## Defect formation energy, density of states near the Fermi level, maximum shift of a host atom and outward shift of the neighbours for point defects in crystals that contain carbon

Below are 9 point defects in crystals that contain carbon with their defect formation energy, density of states near the Fermi level, maximum shift of a host atom and outward shift of the neighbours. Each value was computed in GPAW 26.7.0 at the LDA level.

| crystal | crystal structure | defect | defect formation energy (eV) | DOS within 0.4 eV of the Fermi level (states/eV per atom) | max. shift of a host atom (Å) | mean outward shift of neighbours (Å) |
|---|---|---|---|---|---|---|
| Ta2NbC3 | P-3m1 | Ta-on-Nb antisite, cell of 24 atoms | -0.1 | 0.31 | 0.0 | 0.0 |
| TaNbWC3 | I4mm | W-on-Ta antisite, cell of 30 atoms | 1.6 | 0.38 | 0.0 | 0.0 |
| Hf2InC | P6_3/mmc | C vacancy, cell of 31 atoms | 3.6 | 0.35 | 0.1 | 0.1 |
| HfC | rock salt | C vacancy, cell of 31 atoms | -0.6 | 0.19 | 0.1 | 0.1 |
| Nb2GaC | P6_3/mmc | Ga vacancy, cell of 31 atoms | 2.9 | 0.43 | 0.1 | 0.0 |
| NbSiC2 | P6_3mc | C vacancy (next to 1 Nb and 3 Si), cell of 31 atoms | 1.7 | 0.45 | 0.3 | -0.1 |
| Si3Ge2C | P3m1 | Ge vacancy (site 2 of 2), cell of 23 atoms | 1.6 | 0.25 | 0.6 | -0.5 |
| Ge3C | P3m1 | C vacancy, cell of 35 atoms | -1.0 | 0.19 | 1.5 | -0.2 |
| Si7Ge6C | Cm | Ge vacancy (site 2 of 6), cell of 27 atoms | 2.4 | 0.20 | 2.0 | -0.6 |

- In most cases, where the maximum shift of a host atom is larger, the outward shift of the neighbours is smaller.
- Not all pairs follow the trend. The C vacancy in Hf2InC has a larger maximum shift of a host atom than the Ta-on-Nb antisite in Ta2NbC3 (0.1 Å vs. 0.0 Å). Its outward shift of the neighbours is larger, though: 0.1 Å vs. 0.0 Å.
- The same break in the trend appears for the C vacancy in HfC and the W-on-Ta antisite in TaNbWC3. The maximum shift of a host atom of the C vacancy in HfC (0.1 Å) is larger than that of the W-on-Ta antisite in TaNbWC3 (0.0 Å). Even so, the outward shift of the neighbours of the C vacancy in HfC (0.1 Å) is larger than that of the W-on-Ta antisite in TaNbWC3 (0.0 Å).